Band gap, minimum optical phonon frequency and lattice parameter a for crystals of space group Pmmm that contain hydrogen

The table lists the band gap, minimum optical phonon frequency and lattice parameter a of 6 crystals of space group Pmmm that contain hydrogen, calculated with PBE in VASP 6.6.1.

| crystal | band gap (eV) | min. optical phonon at Γ (cm⁻¹) | a (Å) |
|---|---|---|---|
| K3NaH4 | 2.85 | -144.9 | 3.8568 |
| Rb3NaH4 | 2.39 | -249.6 | 4.0292 |
| Cs3NaH4 | 1.67 | -338.0 | 4.2031 |
| ScVH2 | 0.00 | 165.2 | 2.9209 |
| ScNbH2 | 0.00 | 143.7 | 3.0685 |
| ScTaH2 | 0.00 | 139.8 | 3.0547 |

The largest lattice parameter a belongs to Cs3NaH4 (4.2031 Å), the smallest lattice parameter a to ScVH2 (2.9209 Å). As a rule, the minimum optical phonon frequency is lower where the lattice parameter a is larger.

ScNbH2 is an exception: its lattice parameter a is larger than that of ScTaH2 (3.0685 Å against 3.0547 Å), yet its minimum optical phonon frequency is higher (143.7 cm⁻¹ against 139.8 cm⁻¹). Mean lattice parameter a: 4.0297 Å for the 3 crystals that contain sodium, 3.0147 Å for the rest. Band gaps from PBE usually fall short of measured values. A negative phonon frequency in the table represents an imaginary mode, so the structure is unstable in its present form.